# Calculated minimum optical phonon frequency, elastic constant C13 and elastic constant C33 of crystals that contain zirconium

For 7 crystals that contain zirconium, the minimum optical phonon frequency, elastic constant C13 and elastic constant C33 were calculated with r2SCAN+rVV10 using the unnamed code and are given below.

| crystal | min. optical phonon at Γ (cm⁻¹) | C13 (GPa) | C33 (GPa) |
|---|---|---|---|
| ZrS2 (CdI2 type) | 163.57 | 8.65 | 37 |
| ZrMoS4 (P-6m2) | 25.27 | 8.70 | 45 |
| Zr2SeS3 (P3m1) | 27.97 | 8.71 | 37 |
| ZrWTe2S2 (P-6m2) | 21.78 | 13.60 | 48 |
| Li2ZrWO6 (P4/m) | −261.19 | 53.81 | 481 |
| ZrTiPb2O6 (P4mm) | −30.46 | 89.18 | 126 |
| Mg2ZrTiO6 (P4/mmm) | −314.49 | 94.20 | 357 |

Values of minimum optical phonon frequency extend from −314.49 cm⁻¹, calculated for Mg2ZrTiO6, up to 163.57 cm⁻¹, calculated for ZrS2. A general tendency is observed for the elastic constant C33 to fall as the minimum optical phonon frequency rises. One departure is seen for Li2ZrWO6, whose minimum optical phonon frequency of −261.19 cm⁻¹ is higher than the −314.49 cm⁻¹ of Mg2ZrTiO6, while its elastic constant C33 of 481 GPa is higher than the 357 GPa of Mg2ZrTiO6. Crystals that contain sulfur, 4 in number, average 59.65 cm⁻¹ in minimum optical phonon frequency, while the remaining crystals average −202.05 cm⁻¹.

By convention, imaginary phonon frequencies are given as negative numbers in the table. A structure with such frequencies is not stable in the form considered. It cannot be concluded from these calculations that all of the crystals can be made. Some exist only on paper.